Listed here are 18 films that contain calcium together with their ionisation energy, minimum direct gap and electron affinity, each obtained from an r2SCAN calculation in VASP. Before these calculations, the structures were relaxed with PBEsol.

```
crystal,crystal structure,film,ionisation energy (eV),minimum direct gap (eV),electron affinity (eV)
CaH2(110),fluorite,22.8 Å,2.849,0.748,2.1
SrCa4S5(11-20),R-3m,4.0 Å,5.052,3.341,1.7
Ca3Mo3S4O8(001),–,"8 Å, S at the surface",6.777,1.898,4.9
CaMg2Sb2(0001),P-3m1,14.9 Å,4.016,2.261,2.5
CaMg2Bi2(0001),P-3m1,22.8 Å,3.853,1.215,2.6
Ca2OsH6(111),Fm-3m,16.5 Å,3.924,3.099,0.8
CaTiO3(001),Pnma,5.3 Å,6.323,3.590,2.8
CaCuP(11-20),P6_3/mmc,4.0 Å,3.859,1.192,2.7
CaF2(111),fluorite,6.2 Å,8.473,7.723,0.9
Rb2CaH3Br(001),–,"15 Å, Br at the surface",6.145,4.339,2.1
CaSO4(110),F-43m,6.0 Å,7.796,5.935,1.9
CaS(110),rock salt,10.0 Å,4.490,2.344,2.1
CaCl2(311),fluorite,10.0 Å,8.345,5.834,2.5
CaClF(111),–,"8 Å, F at the surface",6.549,5.718,1.1
Ca2SnO4(100),Pbam,8.6 Å,5.861,2.186,3.7
Ca2N(11-20),R-3m,7.1 Å,2.220,0.266,2.1
CaCdTe2(110),–,"9 Å, Cd at the surface",5.573,0.616,5.2
CaSe(001),rock salt,14.7 Å,4.982,2.548,2.4
```

The minimum direct gap is largest for CaF2(111) and smallest for Ca2N(11-20), with values of 7.723 eV and 0.266 eV. As a rule, though with some exceptions, the crystals with the higher ionisation energies also have the larger minimum direct gaps. Not every pair follows the pattern. For Ca3Mo3S4O8(001) and SrCa4S5(11-20), the ionisation energies are 6.777 eV and 5.052 eV, so Ca3Mo3S4O8(001) has the higher ionisation energy, yet the minimum direct gaps are 1.898 eV and 3.341 eV, and the minimum direct gap of Ca3Mo3S4O8(001) is the smaller one.